# Band gaps, calculated for crystals that contain zinc

For 9 crystals that contain zinc, band gaps were calculated with HSE06 in VASP, and the table gives the results. The structures used here had been relaxed with PBEsol. The mean atomic mass is not a calculated result but follows from the formula.

```
crystal    structure  band gap (eV)  mean atomic mass (u)
Zn2SnS3        P-3m1           0.00                    58
MnZnTe2         R-3m           0.00                    94
ZnAg2SnS4       Aem2           1.25                    66
Y2ZnS4        spinel           1.61                    53
ZnCd3S4         Amm2           2.33                    66
Zn4TeS3        P-43m           2.33                    61
Zn5CdS6         P3m1           2.90                    53
Mg3ZnSe4        P3m1           3.06                    57
ZnCdSe2O6     P2_1/c           4.87                    43
```

Where the mean atomic mass is higher, the band gap is mostly smaller. ZnCd3S4 and Zn2SnS3 go against this tendency. The mean atomic mass of ZnCd3S4 is 66 u and that of Zn2SnS3 is 58 u, but the band gap of ZnCd3S4, 2.33 eV, is larger than that of Zn2SnS3, 0.00 eV.